# Calculated values of mean nearest-neighbour distance, density and density of states near the Fermi level across crystals of space group R3m that contain antimony

For 13 crystals of space group R3m that contain antimony, the mean nearest-neighbour distance, density and density of states near the Fermi level were calculated with PBEsol using VASP, and the results are collected in the table below.

| crystal | mean nearest-neighbour distance (Å) | density (g/cm³) | DOS within 0.2 eV of the Fermi level (states/eV per atom) |
|---|---|---|---|
| NiCu2Ag3Sb2 | 2.6677 | 9.6 | 0.240 |
| SrCu3AuSb2 | 2.7226 | 8.6 | 0.289 |
| SiPbSb2 | 2.7492 | 6.2 | 0.413 |
| In5Sb3N2 | 2.4617 | 6.2 | 0.219 |
| In3B2Sb3As2 | 2.4553 | 5.8 | 0.272 |
| In5Sb3PN | 2.5459 | 5.7 | 0.194 |
| Ga3BSb4 | 2.5021 | 5.7 | 0.043 |
| Ga2In2Sb3As | 2.6345 | 5.6 | 0.032 |
| Ga2B2Sb3P | 2.2564 | 5.5 | 0.103 |
| Ga5Sb4As | 2.5849 | 5.5 | 0.028 |
| GaIn3Sb2P2 | 2.5687 | 5.3 | 0.038 |
| Al3In2Sb4N | 2.4976 | 4.9 | 0.157 |
| MgSnSb2 | 2.7805 | 4.7 | 0.170 |

The density of states near the Fermi level and the density broadly move together: crystals with a higher density of states near the Fermi level mostly show a higher density. For MgSnSb2 and Ga2In2Sb3As the pattern is reversed: MgSnSb2 has the higher density of states near the Fermi level (0.170 states/eV per atom vs 0.032 states/eV per atom) but the lower density (4.7 g/cm³ vs 5.6 g/cm³). A second departure from the trend is found for SiPbSb2 and NiCu2Ag3Sb2. Although the density of states near the Fermi level of SiPbSb2 is higher (0.413 states/eV per atom compared with 0.240 states/eV per atom), its density is lower, at 6.2 g/cm³ against 9.6 g/cm³ for NiCu2Ag3Sb2.